Table of density of states near the Fermi level, mean nearest-neighbour distance and formation energy for crystals that contain titanium

For 11 crystals that contain titanium, we report the density of states near the Fermi level, mean nearest-neighbour distance and formation energy as obtained from calculations with PBEsol, run in VASP.

```
crystal      structure  DOS within 0.2 eV of the Fermi level (states/eV per atom)  mean nearest-neighbour distance (Å)  formation energy (eV/atom)
Sr2TiTaO6       P4/mmm                                                      0.204                               2.1457                     −3.1721
TiPbTeO2          I4mm                                                      0.276                               2.3080                     −1.6073
Ti4VC2N3           R3m                                                      0.393                               2.0932                     −1.4341
TiN          rock salt                                                      0.403                               2.1032                     −1.9542
HfTiNbVN4         P2/m                                                      0.469                               2.1500                     −1.5619
TiSe              Pnma                                                      0.546                               2.5130                     −1.2094
Ti2Al5W           Pmm2                                                      0.580                               2.7006                     −0.2707
TiCoGe2         Pmn2_1                                                      0.590                               2.4364                     −0.3608
TiTaSi            Ima2                                                      0.599                               2.5665                     −0.6944
TiTaN2           P-6m2                                                      0.638                               2.1697                     −1.4932
Ti2NbNi2Si3         Pm                                                      0.857                               2.3860                     −0.4767
```

In general, the formation energy follows the density of states near the Fermi level: where the density of states near the Fermi level is higher, the formation energy is usually higher too. Set against Ti2Al5W, TiTaN2 breaks the pattern: with 0.638 states/eV per atom its density of states near the Fermi level is higher than the 0.580 states/eV per atom of Ti2Al5W, but with −1.4932 eV/atom its formation energy is lower than the −0.2707 eV/atom of Ti2Al5W. Of all entries, Ti2NbNi2Si3 has the highest density of states near the Fermi level, at 0.857 states/eV per atom, while Sr2TiTaO6 has the lowest density of states near the Fermi level, at 0.204 states/eV per atom.

These results do not establish that all of the crystals can be made. Some of them exist only on paper.